The following table holds calculated net spin moment per atom, work function and density of states near the Fermi level for 17 films with (100) faces that contain nickel. We run all calculations with r2SCAN in the unnamed plane-wave code. We relax the crystal structures with PBEsol before these calculations.

```
crystal	crystal structure	film	net moment per atom (μB)	work function (eV)	DOS within 0.2 eV of the Fermi level (states/eV per atom)
Mn2Ni3Pd(100)	–	8 Å, Mn at the surface	1.819	3.6	0.69
Fe4Ni(100)	–	12 Å, Fe at the surface	2.403	4.0	0.60
MnFe2Co3Ni(100)	–	10 Å, Mn at the surface	2.255	4.2	0.74
Mn2Fe3Co4Ni6(100)	–	11 Å, Mn at the surface	1.884	4.2	0.72
Ni5Pd(100)	–	8 Å, Ni at the surface	0.708	4.2	1.02
FeCoNi(100)	I4mm	6.1 Å	1.857	4.3	0.76
Co2Ni3Pd(100)	–	8 Å, Co at the surface	1.098	4.4	1.04
CoNiCu(100)	I4mm	6.2 Å	0.897	4.4	0.80
MnGaNi2(100)	I4/mmm	7.5 Å	1.194	4.5	0.56
FeCo2Ni2(100)	–	11 Å, Co at the surface	1.589	4.6	0.93
Fe2Co4Ni(100)	–	10 Å, Co at the surface	1.959	4.6	0.79
FeNi(100)	C2/m	4.1 Å	1.838	4.9	0.88
Fe2Ni(100)	C2/m	12.3 Å	2.086	4.9	0.68
Fe2Co3NiPt(100)	–	10 Å, Pt at the surface	1.764	5.1	0.78
Fe3Co4Ni6Pt2(100)	–	11 Å, Pt at the surface	1.426	5.2	0.92
Fe2Co3NiIr(100)	–	10 Å, Ir at the surface	1.754	5.2	0.81
Ni3PdPt2(100)	–	8 Å, Pt at the surface	0.532	5.4	1.09
```

- The density of states near the Fermi level ranges from 0.56 states/eV per atom for MnGaNi2(100) to 1.09 states/eV per atom for Ni3PdPt2(100).
- Most crystals that have a higher density of states near the Fermi level show a smaller net spin moment per atom.
- One departure is seen for Fe2Co4Ni(100), whose density of states near the Fermi level of 0.79 states/eV per atom is higher than the 0.56 states/eV per atom of MnGaNi2(100), while its net spin moment per atom of 1.959 μB is larger than the 1.194 μB of MnGaNi2(100).
- FeCo2Ni2(100) and CoNiCu(100) likewise go against it. With 0.93 states/eV per atom, FeCo2Ni2(100) has a higher density of states near the Fermi level than CoNiCu(100) with 0.80 states/eV per atom, yet the net spin moment per atom of FeCo2Ni2(100) (1.589 μB) is larger than that of CoNiCu(100) (0.897 μB).